### Density and volume per atom in a set of crystals of space group P6_3/mmc

The table covers 8 crystals of space group P6_3/mmc. Its columns give the density and volume per atom, computed with PBE in VASP. Unlike the other values, the mean atomic mass is simply worked out from the formula.

```
crystal  density (g/cm³)  mean atomic mass (u)  volume per atom (Å³)
Ti4AlC3             4.36                  31.8                  12.1
ScGeH               4.54                  39.5                  14.5
SbC2                6.16                  48.6                  13.1
InHgH3              4.44                  63.7                  23.8
In2Ge               6.62                 100.8                  25.3
InSb3               6.98                 120.0                  28.5
PbTe3               7.97                 147.5                  30.7
Ta3Ag              14.92                 162.7                  18.1
```

Compare the volume per atom with the mean atomic mass. In most cases the crystal whose volume per atom is larger also has the higher mean atomic mass. In2Ge and Ta3Ag break the pattern. With 25.3 Å³ against 18.1 Å³, In2Ge has the larger volume per atom. Its mean atomic mass of 100.8 u is lower than the 162.7 u of Ta3Ag. For the 3 crystals that contain indium, the volume per atom averages 25.9 Å³. For all the others it averages 17.7 Å³. PbTe3 has the largest volume per atom in the table, at 30.7 Å³. Ti4AlC3 has the smallest volume per atom, at 12.1 Å³.